For 10 sulfur-doped crystals, the table gives the maximum gap near the Fermi level, distance to the site's neighbours and substitution energy. These values come from calculations with PBE, carried out in VASP 6.6.1.

| crystal | crystal structure | defect | max. gap near the Fermi level (eV) | mean distance to neighbours (Å) | substitution energy (eV) |
|---|---|---|---|---|---|
| Bi2Sb4Te3Se6 | – | S-doped, sheet, cell of 30 atoms | 0.80 | 2.693 | 0.14 |
| Ga3In3As2P4 | P3m1 | S-doped, cell of 36 atoms | 0.23 | 2.630 | -0.23 |
| CaMgAsBr | Pmm2 | S-doped, cell of 32 atoms | 0.92 | 2.626 | -0.87 |
| Cd5Te4Se | Cm | S-doped, cell of 30 atoms | 0.48 | 2.613 | -0.21 |
| AgCl | rock salt | S-doped, cell of 32 atoms | 0.83 | 2.548 | 1.19 |
| AlGa3P4 | Amm2 | S-doped, cell of 32 atoms | 1.39 | 2.476 | 0.60 |
| LiI | NiAs type | S-doped, cell of 48 atoms | 4.23 | 2.443 | 1.95 |
| Mg3ZnO4 | Pm-3m | S-doped, cell of 32 atoms | 1.96 | 2.334 | 4.64 |
| Ge2SiN4 | I-42d | S-doped, cell of 28 atoms | 1.28 | 2.253 | 3.15 |
| GaB2P3 | I-4m2 | S-doped, cell of 30 atoms | 0.48 | 2.061 | 0.93 |

The largest distance to the site's neighbours in the table belongs to S-doped Bi2Sb4Te3Se6, at 2.693 Å, and the smallest to S-doped GaB2P3, at 2.061 Å. If we compare the substitution energy with the distance to the site's neighbours, the one generally rises as the other falls, though not in every case. S-doped Bi2Sb4Te3Se6 does not fit this tendency: its substitution energy is higher than that of S-doped CaMgAsBr (0.14 eV against -0.87 eV), yet its distance to the site's neighbours is larger (2.693 Å against 2.626 Å).